Computed values of density of states near the Fermi level and distance to the site's neighbours across copper-doped crystals that contain silver

For 6 copper-doped crystals that contain silver, the density of states near the Fermi level and distance to the site's neighbours were calculated with HSE06 using the unnamed code. The results are collected in the following table.

```
crystal  crystal structure                      defect  DOS within 0.4 eV of the Fermi level (states/eV per atom)  mean distance to neighbours (Å)
TiAg                P4/nmm  Cu-doped, cell of 32 atoms                                                       0.32                            2.889
ZrAg5               P4/mmm  Cu-doped, cell of 24 atoms                                                       0.45                            2.937
Ag3Pt           Cu3Au type  Cu-doped, cell of 32 atoms                                                       0.21                            2.861
Ag3Au               I4/mmm  Cu-doped, cell of 32 atoms                                                       0.23                            2.878
Ag                P6_3/mmc  Cu-doped, cell of 36 atoms                                                       0.24                            2.885
In2Ag               I4/mcm  Cu-doped, cell of 24 atoms                                                       0.34                            2.876
```

At the two ends of the range in distance to the site's neighbours are Cu-doped Ag3Pt, with 2.861 Å, and Cu-doped ZrAg5, with 2.937 Å. There is a general tendency for the density of states near the Fermi level to be higher in crystals with a larger distance to the site's neighbours.

Not every pair follows the trend, however. Cu-doped Ag has a larger distance to the site's neighbours than Cu-doped In2Ag, with 2.885 Å compared with 2.876 Å, but its density of states near the Fermi level of 0.24 states/eV per atom is lower than the 0.34 states/eV per atom of Cu-doped In2Ag. Cu-doped Ag3Au and Cu-doped In2Ag differ little in distance to the site's neighbours, with 2.878 Å and 2.876 Å respectively, but considerably in density of states near the Fermi level, with 0.23 states/eV per atom and 0.34 states/eV per atom.